# Crystals of three elements: elastic constant C33, longitudinal speed of sound and phonon-limited resistivity at 300 K

Unnamed-code calculations with PBEsol provided the elastic constant C33, longitudinal speed of sound and phonon-limited resistivity at 300 K of the 14 crystals of three elements in the table.

| crystal | C33 (GPa) | longitudinal speed of sound (km/s) | resistivity from phonons at 300 K (μΩ cm) |
|---|---|---|---|
| ScHfN2 (R-3m) | 465 | 7.3 | 9.8 |
| VWSi4 (P4/mmm) | 493 | 7.7 | 15.4 |
| PdPtGe (I-4m2) | 199 | 4.4 | 6.1 |
| Ta6CN2 (P-31m) | 495 | 5.6 | 25.3 |
| AlCo2Ge2 (P-3m1) | 363 | 5.9 | 11.7 |
| TaNbW2 (P4/mmm) | 402 | 4.8 | 4.7 |
| BaMgGa3 (I-4m2) | 78 | 4.1 | 31.5 |
| TiAlMo2 (P4/mmm) | 338 | 6.1 | 21.2 |
| Cu2AgIr (P3m1) | 293 | 4.7 | 10.1 |
| ZrAlC2 (R-3m) | 313 | 7.8 | 19.4 |
| TiMoN2 (P312) | 805 | 9.2 | 44.4 |
| HfTiC2 (P4/mmm) | 545 | 7.3 | 17.5 |
| TiCuAg (P3m1) | 215 | 4.5 | 44.5 |
| WMoN2 (P3m1) | 681 | 6.0 | 55.7 |

Among the crystals listed, the phonon-limited resistivity at 300 K gives no clear indication of the elastic constant C33. The phonon-limited resistivity at 300 K is highest for WMoN2, at 55.7 μΩ cm, and lowest for TaNbW2, at 4.7 μΩ cm. Although their phonon-limited resistivity at 300 K is almost equal, 44.4 μΩ cm for TiMoN2 and 44.5 μΩ cm for TiCuAg, the two differ clearly in elastic constant C33: 805 GPa against 215 GPa.